**Calculated work function, surface energy, mean nearest-neighbour distance and band gap for films with (11-20) faces**

Below are work function, surface energy, mean nearest-neighbour distance and band gap for 10 films with (11-20) faces. They come from calculations with PBEsol, carried out in GPAW.

<table>
<tr><th>crystal</th><th>crystal structure</th><th>film</th><th>work function (eV)</th><th>surface energy (J/m²)</th><th>mean nearest-neighbour distance (Å)</th><th>band gap (eV)</th></tr>
<tr><td>MoB2(11-20)</td><td>P6/mmm</td><td>4.5 Å</td><td>5.3</td><td>2.63</td><td>1.9336</td><td>0.0</td></tr>
<tr><td>SiC(11-20)</td><td>P3m1</td><td>7.7 Å</td><td>4.9</td><td>2.77</td><td>1.7284</td><td>0.0</td></tr>
<tr><td>FePdSi4(11-20)</td><td>R-3m</td><td>5.6 Å</td><td>4.9</td><td>1.58</td><td>2.2984</td><td>0.0</td></tr>
<tr><td>Al2CoCu3(11-20)</td><td>R-3m</td><td>5.8 Å</td><td>4.5</td><td>1.36</td><td>2.3343</td><td>0.0</td></tr>
<tr><td>Si3Ge3C2(11-20)</td><td>P3m1</td><td>6.7 Å</td><td>4.4</td><td>0.68</td><td>2.0381</td><td>0.0</td></tr>
<tr><td>TaInSe2(11-20)</td><td>P-6m2</td><td>5.1 Å</td><td>4.2</td><td>0.99</td><td>2.6427</td><td>0.0</td></tr>
<tr><td>GeBiTe2(11-20)</td><td>R-3m</td><td>4.1 Å</td><td>4.2</td><td>0.28</td><td>2.7853</td><td>0.0</td></tr>
<tr><td>GeSnSb2(11-20)</td><td>R3m</td><td>4.8 Å</td><td>4.1</td><td>0.32</td><td>2.8070</td><td>0.0</td></tr>
<tr><td>ScTaC2(11-20)</td><td>R-3m</td><td>4.8 Å</td><td>3.9</td><td>3.63</td><td>2.1562</td><td>0.0</td></tr>
<tr><td>TiAl(11-20)</td><td>WC type</td><td>7.1 Å</td><td>3.5</td><td>1.71</td><td>2.7235</td><td>0.0</td></tr>
</table>

On the whole, the mean nearest-neighbour distance falls as the surface energy rises: where the surface energy is higher, the mean nearest-neighbour distance is mostly smaller. TiAl(11-20) and Si3Ge3C2(11-20) go against this tendency. TiAl(11-20) has the higher surface energy (1.71 J/m² against 0.68 J/m²), yet its mean nearest-neighbour distance is larger (2.7235 Å against 2.0381 Å). The highest surface energy in the table belongs to ScTaC2(11-20) (3.63 J/m²), the lowest to GeBiTe2(11-20) (0.28 J/m²).